## Calculated bulk modulus, Debye temperature, longitudinal speed of sound and formation energy of crystals of space group Pm

Using UPET 0.3.1, the bulk modulus, Debye temperature, longitudinal speed of sound and formation energy were calculated at the PET-OMAD-S level for 11 crystals of space group Pm, and the values are summarised in the following table.

```
crystal      bulk modulus (GPa)  elastic Debye temperature (K)  longitudinal speed of sound (km/s)  formation energy (eV/atom)
Al2GaB5N8                   273                         1108.6                                11.3                      −0.956
Y2Al3Ga3N8                  158                          652.6                                 7.7                      −1.085
Zr7HfC2N6                   233                          606.7                                 7.2                      −1.745
ZrTa3Si4                    174                          402.4                                 5.4                      −0.650
Nb5Pt3Si8                   176                          344.7                                 5.3                      −0.557
Al3GaSbAs2P                  64                          336.9                                 5.2                      −0.323
PdPtSiGe                    158                          309.0                                 4.6                      −0.606
PdPtGe                      183                          218.8                                 4.1                      −0.487
Cu4Bi3SbS8                   58                          237.1                                 3.8                      −0.321
RbLaAl2As2                   26                          206.5                                 3.5                      −0.464
Li2YSbTe3Se                  35                          210.5                                 3.3                      −0.956
```

The Debye temperature and the longitudinal speed of sound broadly increase together across the table. The comparison of Cu4Bi3SbS8 with PdPtGe runs counter to this trend. Although Cu4Bi3SbS8 has the higher Debye temperature of the two (237.1 K against 218.8 K), its longitudinal speed of sound is lower (3.8 km/s against 4.1 km/s).

Whether all of these crystals can be prepared is not something the present calculations can decide, and several exist only on paper.